# Calculated elastic constant C13, formation energy and mean nearest-neighbour distance of crystals that contain sulfur

The table below gives the elastic constant C13, formation energy and mean nearest-neighbour distance of 8 crystals that contain sulfur, which I calculated with rVV10 in VASP.

| crystal | C13 (GPa) | formation energy (eV/atom) | mean nearest-neighbour distance (Å) |
|---|---|---|---|
| MoS2 (P6_3/mmc) | 13.37 | −0.964 | 2.4362 |
| WMo3S8 (P-6m2) | 13.41 | −0.946 | 2.4379 |
| ZrWTe2S2 (P-6m2) | 16.65 | −0.604 | 2.7308 |
| Ga4TeSeS2 (P3m1) | 13.64 | −0.537 | 2.4812 |
| GeSnS2 (P4/mmm) | 17.56 | −0.461 | 2.8599 |
| Ge4SeS3 (R3m) | 28.71 | −0.367 | 2.5787 |
| PbSb2Te2S2 (R-3m) | 25.72 | −0.352 | 3.0060 |
| Ge4Se3S (R3m) | 25.98 | −0.307 | 2.6149 |

I see a general tendency for elastic constant C13 and formation energy to increase together. The tendency does not hold for ZrWTe2S2 and Ga4TeSeS2. Although ZrWTe2S2 has the higher elastic constant C13, 16.65 GPa compared with 13.64 GPa, its formation energy of −0.604 eV/atom is lower than the −0.537 eV/atom of Ga4TeSeS2. Mean elastic constant C13: 24.08 GPa for the 3 crystals that contain germanium, 16.56 GPa for the rest. WMo3S8 and Ga4TeSeS2 have nearly the same elastic constant C13 (13.41 GPa and 13.64 GPa) but clearly different formation energy (−0.946 eV/atom and −0.537 eV/atom). Ge4SeS3 has the highest elastic constant C13 in the table, at 28.71 GPa, and MoS2 the lowest, at 13.37 GPa.